**Crystals of three elements: mean nearest-neighbour distance and elastic constant C11**

Calculated mean nearest-neighbour distance and elastic constant C11 are given for 11 crystals of three elements. The calculations used PET-OMAD-S and were run in UPET.

```
crystal    structure  mean nearest-neighbour distance (Å)  C11 (GPa)
BaHg2As2      I4/mmm                                2.894         59
AlIn4Sb5         R3m                                2.771         73
LiSbS2          R-3m                                2.688         86
TiAlCu          P3m1                                2.647        168
Ge4SnPb        I-4m2                                2.567         82
Al6Cu2Ru      I4/mmm                                2.489        158
Re3Sb2S3       P-62m                                2.467        316
Si3Ge3Sn2        R3m                                2.455        109
HfV4Si3       I4/mcm                                2.452        370
NiAsSe         P2_13                                2.397        201
NbSi7C8         P3m1                                1.902        419
```

There is a tendency for the elastic constant C11 to be lower in crystals whose mean nearest-neighbour distance is larger, with some exceptions. A counterexample is TiAlCu against Si3Ge3Sn2: its mean nearest-neighbour distance is larger (2.647 Å against 2.455 Å), but its elastic constant C11 of 168 GPa is higher than the 109 GPa of Si3Ge3Sn2.

Al6Cu2Ru and HfV4Si3 have nearly the same mean nearest-neighbour distance (2.489 Å and 2.452 Å) but clearly different elastic constants C11 (158 GPa and 370 GPa). At the upper end of the mean nearest-neighbour distance range is BaHg2As2 with 2.894 Å. At the lower end is NbSi7C8 with 1.902 Å.